We consider here 12 crystals that contain arsenic, whose minimum direct gaps were computed with HSE06 in the unnamed plane-wave code and are listed in the table that follows. The crystal structures had previously been relaxed with PBE. The column giving the mean atomic mass is derived from the formula, not from the calculations.

<table>
<tr><th>crystal</th><th>structure</th><th>minimum direct gap (eV)</th><th>mean atomic mass (u)</th></tr>
<tr><td>Ga2SbAs</td><td>P-4m2</td><td>0.387</td><td>84</td></tr>
<tr><td>GaIn4As2P3</td><td>I-4m2</td><td>0.822</td><td>77</td></tr>
<tr><td>AuAsO2</td><td>R-3m</td><td>2.663</td><td>76</td></tr>
<tr><td>GaAgAsCl</td><td>I2_12_12_1</td><td>1.592</td><td>72</td></tr>
<tr><td>Al2Ga2SbAs3</td><td>R3m</td><td>0.491</td><td>67</td></tr>
<tr><td>Al6Sb3As2P</td><td>P31m</td><td>0.896</td><td>59</td></tr>
<tr><td>Al4SbAs2P</td><td>Cm</td><td>1.690</td><td>51</td></tr>
<tr><td>Cd2As2O7</td><td>C2/m</td><td>3.801</td><td>44</td></tr>
<tr><td>Li4CuAgAs2</td><td>R3m</td><td>0.686</td><td>44</td></tr>
<tr><td>BAs</td><td>zinc blende</td><td>4.099</td><td>43</td></tr>
<tr><td>Al2AsP</td><td>R3m</td><td>2.912</td><td>40</td></tr>
<tr><td>B6As</td><td>R-3m</td><td>3.467</td><td>20</td></tr>
</table>

In most cases, the crystal with the higher mean atomic mass of a given pair is the one with the smaller minimum direct gap. Compare AuAsO2 with Li4CuAgAs2. With 76 u against 44 u, AuAsO2 has a higher mean atomic mass, yet its minimum direct gap of 2.663 eV is larger than the 0.686 eV of Li4CuAgAs2.

A similar mean atomic mass does not guarantee a similar minimum direct gap: GaIn4As2P3 (77 u) and AuAsO2 (76 u) have minimum direct gaps of 0.822 eV and 2.663 eV respectively. At 4.099 eV, the minimum direct gap of BAs is the largest in the table, whereas that of Ga2SbAs, at 0.387 eV, is the smallest. Those crystals that contain gallium, 4 in number, average 0.823 eV in minimum direct gap, whereas the rest average 2.527 eV.